The table summarizes PBE results from the unnamed code for the volume per atom and density of 11 crystals of space group Amm2. Note on the columns: the mean atomic mass is derived from the formula, not from the calculations.

| crystal | mean atomic mass (u) | volume per atom (Å³) | density (g/cm³) |
|---|---|---|---|
| BeSi | 19 | 11.2 | 2.8 |
| BeB2P3 | 21 | 14.0 | 2.5 |
| Mg6NbSi | 33 | 20.0 | 2.8 |
| SrTiO3 | 37 | 12.2 | 5.0 |
| BaNaMg6 | 38 | 28.9 | 2.2 |
| Mg6TiW | 47 | 19.9 | 3.9 |
| Ga2BAs3 | 63 | 20.9 | 5.0 |
| Sn2As3 | 92 | 32.1 | 4.8 |
| BaCd3Se4 | 99 | 31.4 | 5.2 |
| Au3SbS3 | 116 | 23.2 | 8.3 |
| In4BiSb3 | 129 | 37.4 | 5.7 |

Broadly, crystals with a higher density also tend to have a higher mean atomic mass. Not every crystal follows this pattern. Compare BeSi and BaNaMg6, whose density values are 2.8 g/cm³ and 2.2 g/cm³, respectively. Although the density of BeSi is higher, its mean atomic mass (19 u) is lower than that of BaNaMg6 (38 u).

A volume per atom of 28.9 Å³ for BaNaMg6, against 11.2 Å³ for BeSi, is why BaNaMg6 ends up less dense even though its atoms are heavier. Density is mean atomic mass divided by volume per atom, and here the volume difference outweighs the mass difference. The highest density in the table belongs to Au3SbS3 (8.3 g/cm³), and the lowest to BaNaMg6 (2.2 g/cm³). Splitting the table helps here: the 3 crystals that contain magnesium average 3.0 g/cm³ in density, the remaining ones 4.9 g/cm³.